Crystals that contain tungsten and their density, Poisson's ratio and Debye temperature

This table holds calculated values for 10 crystals that contain tungsten. It gives their density, Poisson's ratio and Debye temperature. SevenNet-0 in SevenNet was used.

| crystal | structure | density (g/cm³) | Poisson's ratio | elastic Debye temperature (K) |
|---|---|---|---|---|
| W5Mo3 | P2 | 15.51 | 0.46 | 168.32 |
| MnW3 | Fm-3m | 16.37 | 0.43 | 210.27 |
| TaW2Mo | F-43m | 16.18 | 0.43 | 212.97 |
| CoW | R-3m | 15.09 | 0.42 | 274.03 |
| W2MoSi6 | C222 | 8.56 | 0.41 | 309.73 |
| RuWO4 | I4_1md | 8.40 | 0.38 | 393.01 |
| NbCo4W | F-43m | 11.38 | 0.38 | 338.32 |
| Zr2HfWSi4 | Pm | 8.14 | 0.36 | 327.28 |
| ZrWN | P3m1 | 11.37 | 0.35 | 339.53 |
| Ti4WN5 | Immm | 7.61 | 0.35 | 571.94 |

The Debye temperature and the density tend to move in opposite directions. A higher Debye temperature mostly goes with a lower density. One exception is NbCo4W. It has a higher Debye temperature than W2MoSi6 (338.32 K against 309.73 K), but a higher density (11.38 g/cm³ against 8.56 g/cm³). Compare also ZrWN with Zr2HfWSi4. ZrWN has the higher Debye temperature of the two (339.53 K and 327.28 K). Even so, the density of ZrWN is higher: 11.37 g/cm³, against 8.14 g/cm³ for Zr2HfWSi4. The largest value of the density is 16.37 g/cm³, for MnW3. The smallest is 7.61 g/cm³, for Ti4WN5.